This table collects 15 crystals that contain aluminium together with their Debye temperature, Young's modulus, formation energy and mean nearest-neighbour distance. The values come from calculations with PET-OMat-S, run in UPET.

| crystal | structure | elastic Debye temperature (K) | Young's modulus (GPa) | formation energy (eV/atom) | mean nearest-neighbour distance (Å) |
|---|---|---|---|---|---|
| Al3Ni2Ru | P4/mmm | 527.11 | 229.1 | -0.672 | 2.527 |
| Al6Ni4CuPt | Pm | 413.70 | 158.7 | -0.635 | 2.509 |
| TiAlCoNi | P4mm | 435.36 | 155.0 | -0.522 | 2.528 |
| Al6Ni2CuPt3 | Cmmm | 308.09 | 124.1 | -0.728 | 2.602 |
| Al3CuRu2 | P4/mmm | 502.30 | 233.6 | -0.571 | 2.565 |
| Al2CoIr | Heusler | 426.40 | 232.4 | -0.791 | 2.550 |
| Al2CoCu7 | Pm | 354.42 | 121.1 | -0.013 | 2.506 |
| Al3GaSb2As2 | P-4m2 | 307.86 | 82.2 | -0.283 | 2.572 |
| AlPt4 | I4/m | 207.99 | 115.7 | -0.471 | 2.703 |
| Al3GaB2P6 | P31m | 594.79 | 153.2 | -0.345 | 2.152 |
| Al4CoNiRu2 | R-3m | 556.33 | 270.5 | -0.674 | 2.525 |
| Al3Ga3Sb2As4 | Cm | 313.10 | 87.3 | -0.301 | 2.516 |
| AlWCN | P3m1 | 392.11 | 161.0 | -0.255 | 1.966 |
| Al8CoNi5Cu2 | Cmmm | 490.28 | 177.2 | -0.537 | 2.503 |
| Sc3AlN4 | Cmmm | 875.83 | 351.7 | -1.714 | 2.187 |

The highest Young's modulus belongs to Sc3AlN4 (351.7 GPa), and the lowest to Al3GaSb2As2 (82.2 GPa). Crystals with a higher Young's modulus mostly have a higher Debye temperature as well. The trend is not followed by Al2CoIr and Al3GaB2P6. The Young's modulus of Al2CoIr is higher (232.4 GPa, against 153.2 GPa for Al3GaB2P6), while the Debye temperature of Al2CoIr, at 426.40 K, is lower than the 594.79 K of Al3GaB2P6. The 3 crystals that contain gallium have a mean Young's modulus of 107.6 GPa. For the others, the mean is 194.2 GPa.